The table lists volume per atom and density for 15 crystals of space group C2/c. All values were calculated with MACE-MPA-0+D3(BJ) in MACE 0.3.16.

\begin{tabular}{lrr}
\hline
crystal & volume per atom (Å³) & density (g/cm³) \\
\hline
Li2ZrO3 & 10.1 & 4.20 \\
MgSiO3 & 10.9 & 3.06 \\
Zr3HfO8 & 11.4 & 7.03 \\
YNbO4 & 12.6 & 5.40 \\
Li2TeO3 & 13.2 & 3.97 \\
La2SO6 & 13.6 & 5.49 \\
Y2InN3 & 13.8 & 6.69 \\
Y3InN4 & 14.0 & 6.49 \\
NaNbO3 & 14.0 & 3.88 \\
NiP2 & 14.1 & 4.72 \\
BiAsN2F2 & 16.4 & 5.90 \\
SnSiO4 & 18.0 & 3.24 \\
Zr3HfS8 & 20.1 & 4.87 \\
Zr3HfSe8 & 23.1 & 6.50 \\
BaSe2 & 32.7 & 5.00 \\
\hline
\end{tabular}

For Zr3HfO8 the density is 7.03 g/cm³, the highest value here. For MgSiO3 it is 3.06 g/cm³, the lowest value. In this table the volume per atom and the density show no clear relation.

The relation used here is simple. Density is the mean atomic mass in u divided by the volume per atom in Å³, times 1.6605 for g/cm³. Averaged over the 3 crystals that contain nitrogen, the density is 6.36 g/cm³. Over the remaining crystals it is 4.78 g/cm³.